**Computed mean nearest-neighbour distance, density and Fermi velocity for a set of crystals of two elements**

Here we look at 6 crystals of two elements. Their mean nearest-neighbour distance, density and Fermi velocity, as listed below, are results of calculations with SOGGA, performed in VASP.

| crystal | structure | mean nearest-neighbour distance (Å) | density (g/cm³) | mean Fermi velocity (×10⁵ m/s) |
|---|---|---|---|---|
| Ta3W | Fm-3m | 2.8051 | 17.754 | 6.454 |
| PdTe | NiAs type | 2.7678 | 9.386 | 5.968 |
| V3W | Fm-3m | 2.6019 | 10.307 | 4.476 |
| MnSe | NiAs type | 2.5683 | 6.592 | 3.911 |
| HfSi | Cmcm | 2.5432 | 10.384 | 5.393 |
| CoO | rock salt | 2.0748 | 6.966 | 1.344 |

Among these crystals, the Fermi velocity is highest for Ta3W and lowest for CoO, with values of 6.454 ×10⁵ m/s and 1.344 ×10⁵ m/s respectively. The table suggests a connection between mean nearest-neighbour distance and Fermi velocity. Crystals with a larger mean nearest-neighbour distance usually show a higher Fermi velocity as well. The trend does not hold for V3W and HfSi. Although the mean nearest-neighbour distance of V3W is larger (2.6019 Å compared with 2.5432 Å), its Fermi velocity of 4.476 ×10⁵ m/s is lower than the 5.393 ×10⁵ m/s of HfSi.